**Basal-plane product of resistivity and mean free path and mean nearest-neighbour distance across crystals that contain ruthenium**

Take 13 crystals that contain ruthenium. Their basal-plane product of resistivity and mean free path and mean nearest-neighbour distance were worked out with PBEsol in the unnamed code, and that is what the table shows.

| crystal | basal-plane product of resistivity and mean free path (×10⁻¹⁶ Ω m²) | mean nearest-neighbour distance (Å) |
|---|---|---|
| Nb2Ru (I4/mmm) | 7.69 | 2.7416 |
| NbIrRu2 (P4/mmm) | 5.74 | 2.7283 |
| PtRhRu2 (I4/mmm) | 3.92 | 2.6747 |
| AlRu5 (P-62m) | 8.61 | 2.6502 |
| PtRhRu2 (P4mm) | 3.94 | 2.6466 |
| TiTaRu2 (P-6m2) | 7.16 | 2.6206 |
| CuRu3 (P-6m2) | 5.44 | 2.5984 |
| Al2CuRu (P4/mmm) | 11.95 | 2.5608 |
| TiCuAgRu (I-4m2) | 33.45 | 2.5477 |
| Al3CuRu2 (P4/mmm) | 10.39 | 2.5417 |
| LaRu2P2 (I4/mmm) | 19.51 | 2.4948 |
| Al3Co2Ru (P4/mmm) | 12.78 | 2.4832 |
| Al3CoNiRu (P3m1) | 13.00 | 2.4737 |

If you run down the column, TiCuAgRu has the largest basal-plane product of resistivity and mean free path at 33.45 ×10⁻¹⁶ Ω m², and PtRhRu2 (I4/mmm) has the smallest at 3.92 ×10⁻¹⁶ Ω m². On the whole, the larger the basal-plane product of resistivity and mean free path, the smaller the mean nearest-neighbour distance, as a rule rather than without fail. An exception is Nb2Ru: its basal-plane product of resistivity and mean free path is larger than that of PtRhRu2 (P4mm) (7.69 ×10⁻¹⁶ Ω m² against 3.94 ×10⁻¹⁶ Ω m²), yet its mean nearest-neighbour distance is larger (2.7416 Å against 2.6466 Å).